**The density of states near the Fermi level and Fermi velocity of crystals of three elements from calculation**

Here we turn to 12 crystals of three elements. Their density of states near the Fermi level and Fermi velocity, as listed in the table, come from calculations with PBE performed in CP2K. The crystal structures had been relaxed beforehand with LDA. Strictly speaking, the mean atomic mass is not an outcome of the calculations but a consequence of the composition given by the formula.

```
crystal            DOS within 0.2 eV of the Fermi level (states/eV per atom)  mean Fermi velocity (×10⁵ m/s)  mean atomic mass (u)
LiFeS2 (P-3m1)                                                         1.105                             1.7                    32
Cr2CO (R-3m)                                                           0.915                             1.9                    33
TiMoN2 (P-3m1)                                                         0.264                             3.7                    43
Cr2SeO (P-4m2)                                                         0.233                             2.1                    50
MnCrGa2 (Heusler)                                                      0.545                             3.8                    62
MnCrGe2 (Heusler)                                                      0.385                             4.6                    63
TaMoN2 (P-3m1)                                                         0.389                             6.2                    76
WMoN2 (Pmm2)                                                           0.501                             5.5                    77
Ti2InAg (P4mm)                                                         0.980                             2.6                    80
NbMoAs2 (Imm2)                                                         0.484                             4.3                    85
CdSnTe2 (R-3m)                                                         0.273                             6.8                   122
AgAuSn2 (P-3m1)                                                        0.342                            10.9                   136
```

At the upper end of the Fermi velocity values stands AgAuSn2 with 10.9 ×10⁵ m/s. The lower end is held by LiFeS2, with 1.7 ×10⁵ m/s. Crystals with a higher mean atomic mass tend to have a higher Fermi velocity as well. A comparison of Ti2InAg with MnCrGe2 runs the other way. With 80 u against 63 u, the mean atomic mass of Ti2InAg is higher, while its Fermi velocity, 2.6 ×10⁵ m/s against 4.6 ×10⁵ m/s, is lower. Another departure concerns NbMoAs2, whose mean atomic mass of 85 u is higher than the 76 u of TaMoN2. Even so, the Fermi velocity of NbMoAs2 (4.3 ×10⁵ m/s) is lower than that of TaMoN2 (6.2 ×10⁵ m/s).